## Comparing volume per atom and formation energy across crystals that contain zinc

The volume per atom and formation energy shown below were not measured but calculated, with SevenNet-l3i5 in SevenNet 0.13.0, for 14 crystals that contain zinc. The mean atomic mass is listed only for comparison, since it can be found from the formula without any calculation. It is worth remembering that such calculations say nothing about whether each of these crystals can be produced, and a few of them exist only on paper.

```
crystal     structure  volume per atom (Å³)  mean atomic mass (u)  formation energy (eV/atom)
LiZnB2          P-6m2                10.275                 23.48                      0.0736
CaZnSi2O6        C2/c                11.566                 25.76                     -2.6121
Li2ZnGeO4        C2/m                 9.354                 26.99                     -1.7592
Mg2ZnCuO4        P4mm                 9.721                 30.19                     -1.7702
Mg3Zn2CdO6       P3m1                13.041                 34.34                     -1.9422
LiZn        CsCl type                14.821                 36.16                     -0.1619
Zn4SeO3          Amm2                15.355                 48.56                     -1.0828
ZnCdO2       I4_1/amd                12.060                 52.45                     -1.1185
ZnCd3Sn2O8         Pm                12.850                 54.86                     -1.3357
Mg5Zn2Se7        Immm                20.511                 57.51                     -0.9809
ZnSiAs2          Ama2                22.491                 60.83                     -0.1534
ZnGeAs2         P-4m2                23.604                 71.96                     -0.1596
YZn         CsCl type                23.004                 77.14                     -0.3765
Zn3Ru2         P4_132                14.288                 79.66                     -0.0921
```

As a rule of thumb for this table, a higher mean atomic mass mostly comes with a larger volume per atom, even if not every pair of crystals follows it. An exception can be found in ZnCd3Sn2O8 and LiZn. With 54.86 u, ZnCd3Sn2O8 has a higher mean atomic mass than LiZn with 36.16 u, yet its volume per atom (12.850 Å³) is smaller than the volume per atom of LiZn (14.821 Å³). The mean volume per atom is 11.992 Å³ for the 7 crystals that contain oxygen and 18.428 Å³ for the crystals that remain. If we sort the table by volume per atom, ZnGeAs2 comes out on top with 23.604 Å³, and Li2ZnGeO4 sits at the bottom with 9.354 Å³.